## Computed transverse speed of sound, volume per atom and Young's modulus for crystals of space group I-4m2 that contain oxygen

Calculations with PBEsol in VASP 6.6.1 provided the transverse speed of sound, volume per atom and Young's modulus of the 15 crystals of space group I-4m2 that contain oxygen listed here.

| crystal | transverse speed of sound (km/s) | volume per atom (Å³) | Young's modulus (GPa) |
|---|---|---|---|
| Zn2CdO3 | 2.16 | 13.18 | 80 |
| LaNbSiGeO8 | 3.19 | 12.28 | 144 |
| LaNbSi2O8 | 3.73 | 11.79 | 181 |
| Hf2SiSnO8 | 3.05 | 11.83 | 186 |
| Sc2AsPO8 | 4.32 | 11.05 | 196 |
| ThHfSi2O8 | 3.37 | 12.02 | 206 |
| YTaSiGeO8 | 3.80 | 11.44 | 229 |
| Ti2SiGeO8 | 4.53 | 10.08 | 241 |
| Zr2SiGeO8 | 4.29 | 11.34 | 242 |
| ZrSi2SnO8 | 4.35 | 10.85 | 247 |
| ScTaSiGeO8 | 4.09 | 10.81 | 254 |
| YTaSi2O8 | 4.16 | 11.00 | 257 |
| Hf2SiGeO8 | 3.71 | 11.10 | 262 |
| LuNbSi2O8 | 4.21 | 10.73 | 267 |
| ZrHfSi2O8 | 4.28 | 10.81 | 276 |

Crystals with a higher Young's modulus mostly have a smaller volume per atom. Hf2SiGeO8 does not follow this tendency: its Young's modulus is higher than that of Ti2SiGeO8 (262 GPa compared with 241 GPa), yet its volume per atom is larger (11.10 Å³ compared with 10.08 Å³). Among these crystals, the Young's modulus is highest for ZrHfSi2O8, at 276 GPa, and lowest for Zn2CdO3, at 80 GPa.